**Computed values for films that contain gallium: ionisation energy, band gap and electron affinity**

The table summarizes PBE results from GPAW 26.7.0 for the ionisation energy, band gap and electron affinity of 10 films that contain gallium. We used crystal structures relaxed earlier with LDA.

| crystal | crystal structure | film | ionisation energy (eV) | band gap (eV) | electron affinity (eV) |
|---|---|---|---|---|---|
| GaPO4(110) | C222_1 | 14.5 Å | 8.259 | 4.3 | 3.9 |
| Ga2O3(100) | C2/m | 11.8 Å | 6.939 | 2.5 | 4.5 |
| AlGaO3(11-20) | R3c | 7.3 Å | 7.035 | 2.4 | 4.7 |
| GaP(10-10) | wurtzite | 6.6 Å | 5.279 | 1.5 | 3.8 |
| Al2Ga3P5(010) | Cm | 7.7 Å | 5.533 | 1.3 | 4.3 |
| GaBSbAs(11-20) | R3m | 3.8 Å | 4.970 | 1.2 | 3.8 |
| AlGa2Sb3(11-20) | P3m1 | 4.3 Å | 4.894 | 1.2 | 3.7 |
| GaIn2AsP2(010) | Imm2 | 12.2 Å | 4.953 | 1.1 | 3.9 |
| Ga3SbP2(11-20) | P3m1 | 7.9 Å | 4.936 | 0.9 | 4.1 |
| Ga3AsP2(11-20) | P3m1 | 5.8 Å | 5.241 | 0.3 | 5.0 |

At one end of the range sits GaPO4(110), with a band gap of 4.3 eV. At the other end is Ga3AsP2(11-20), with 0.3 eV. Broadly, crystals with a larger band gap also tend to have a higher ionisation energy. Still, there are departures from the trend, such as AlGa2Sb3(11-20) and Ga3AsP2(11-20). Here AlGa2Sb3(11-20) has the larger band gap, at 1.2 eV against 0.3 eV, while its ionisation energy is lower, at 4.894 eV against 5.241 eV. Taken as a group, the 3 crystals that contain oxygen show a mean band gap of 3.1 eV. For the remaining crystals the mean is 1.1 eV.